Nitrogen vacancies, outward shift of the neighbours and defect formation energy

The table below holds the outward shift of the neighbours and defect formation energy for 15 nitrogen vacancies. All values are computed with PET-OMat-S in UPET 0.3.1.

| crystal | crystal structure | defect | mean outward shift of neighbours (Å) | defect formation energy (eV) |
|---|---|---|---|---|
| Ge3N4 | P6_3/m | N vacancy (site 2 of 2), cell of 27 atoms | -0.06 | 2.2 |
| Si2GeN4 | P1 | N vacancy (site 9 of 16), cell of 27 atoms | -0.05 | 4.0 |
| ScInN2 | P4/mmm | N vacancy (next to 4 In and 2 Sc), cell of 31 atoms | -0.01 | 1.5 |
| Al4PN3 | P3m1 | N vacancy (site 1 of 3), cell of 31 atoms | 0.00 | 5.0 |
| Sc2InN3 | P-3m1 | N vacancy (site 2 of 4), cell of 35 atoms | 0.00 | 1.2 |
| HfTi2N3 | I4/mmm | N vacancy (next to 4 Hf and 2 Ti), cell of 29 atoms | 0.03 | 3.5 |
| TiMoN2 | P3m1 | N vacancy (site 1 of 4), cell of 31 atoms | 0.03 | 3.4 |
| Nb2CN | Imm2 | N vacancy, cell of 31 atoms | 0.03 | 3.8 |
| HfTiN2 | P-6m2 | N vacancy, cell of 35 atoms | 0.04 | 3.2 |
| Hf4N3 | I4/mmm | N vacancy (site 2 of 2), cell of 34 atoms | 0.04 | 0.1 |
| Sc2AlN3 | P-3m1 | N vacancy (next to 6 Sc), cell of 23 atoms | 0.04 | 4.1 |
| Sc3AlN4 | R-3m | N vacancy (next to 6 Sc), cell of 31 atoms | 0.05 | 3.9 |
| AlInBN3 | Cm | N vacancy (site 5 of 6), cell of 35 atoms | 0.05 | 3.6 |
| HfTi4C2N3 | Cm | N vacancy (site 1 of 3), cell of 29 atoms | 0.08 | 2.8 |
| Si3Ge3N8 | P-6 | N vacancy (next to 2 Ge and 1 Si), cell of 27 atoms | 0.16 | 2.8 |

I could not find a clear link between the outward shift of the neighbours and the defect formation energy in these data. In this table the N vacancy in Si3Ge3N8 reaches the largest outward shift of the neighbours, 0.16 Å, while the N vacancy in Ge3N4 has the smallest outward shift of the neighbours, -0.06 Å.

I treat every defect as neutral, and the energies are given for exchange of atoms with the pure elements.